Table of minimum optical phonon frequency, volume per atom and maximum zone-centre phonon frequency without LO shift for crystals that contain niobium

I ran PET-OMat-S calculations in UPET 0.3.1 for 11 crystals that contain niobium, and the table gives their minimum optical phonon frequency, volume per atom and maximum zone-centre phonon frequency without LO shift.

| crystal | min. optical phonon at Γ (cm⁻¹) | volume per atom (Å³) | max. phonon at Γ, no LO shift (cm⁻¹) |
|---|---|---|---|
| HfTi2NbO8 (C222) | 98 | 12.91 | 790 |
| NbC (P6_3/mmc) | 206 | 13.43 | 612 |
| TaNbP4 (Cm) | 139 | 16.21 | 388 |
| NbW4Si7Ge3 (Cm) | 97 | 14.39 | 386 |
| Nb2CN (P4/mmm) | −95 | 11.25 | 506 |
| Nb3Al4C6 (R-3m) | 90 | 11.46 | 785 |
| TaNbAsN (Pc) | 111 | 16.53 | 749 |
| TiTaNb2O8 (Pmmm) | 19 | 11.94 | 724 |
| HfNb2N3 (P2/m) | −152 | 11.27 | 533 |
| Ta5NbN6 (Imm2) | 150 | 11.57 | 672 |
| ZrTi2Nb2N5 (Cm) | 74 | 10.75 | 608 |

Knowing the maximum zone-centre phonon frequency without LO shift of a crystal in this set says little about its minimum optical phonon frequency. In this set, HfTi2NbO8 has the highest maximum zone-centre phonon frequency without LO shift and NbW4Si7Ge3 the lowest maximum zone-centre phonon frequency without LO shift, with values of 790 cm⁻¹ and 386 cm⁻¹. For the crystals that contain titanium, 3 in all, the mean maximum zone-centre phonon frequency without LO shift comes to 707 cm⁻¹, against 579 cm⁻¹ for the remaining ones.

Any negative frequency in this table is an imaginary frequency. Its presence means that the structure is not stable in its current form.